# Computed formation energy, lattice parameter a and density across crystals of space group I4/mcm

For 7 crystals of space group I4/mcm, the formation energy, lattice parameter a and density were calculated with SevenNet-0+D3(BJ) using SevenNet, and the table gives the results. The mean atomic mass comes from the chemical formula, not from the calculations.

| crystal | formation energy (eV/atom) | mean atomic mass (u) | a (Å) | density (g/cm³) |
|---|---|---|---|---|
| AlBiO3 | −2.2114 | 56.8 | 5.30 | 8.801 |
| ScAlO3 | −3.2235 | 24.0 | 5.15 | 4.178 |
| SrZrO3 | −3.3516 | 45.4 | 5.79 | 5.336 |
| YAlO3 | −3.4198 | 32.8 | 5.21 | 5.375 |
| LaAlO3 | −3.4632 | 42.8 | 5.35 | 6.528 |
| LaLuO3 | −3.5727 | 72.4 | 5.84 | 8.381 |
| LaScO3 | −3.6221 | 46.4 | 5.67 | 5.862 |

The mean atomic mass and the density mostly rise together across the table. SrZrO3 and YAlO3 run against this tendency: SrZrO3 has the higher mean atomic mass (45.4 u against 32.8 u), yet its density is lower, 5.336 g/cm³ against 5.375 g/cm³.

The highest density in the table belongs to AlBiO3, at 8.801 g/cm³, and the lowest to ScAlO3, at 4.178 g/cm³. Replacing one element by the next heavier one in its group raises the density each time: ScAlO3 4.178 g/cm³, YAlO3 5.375 g/cm³, LaAlO3 6.528 g/cm³.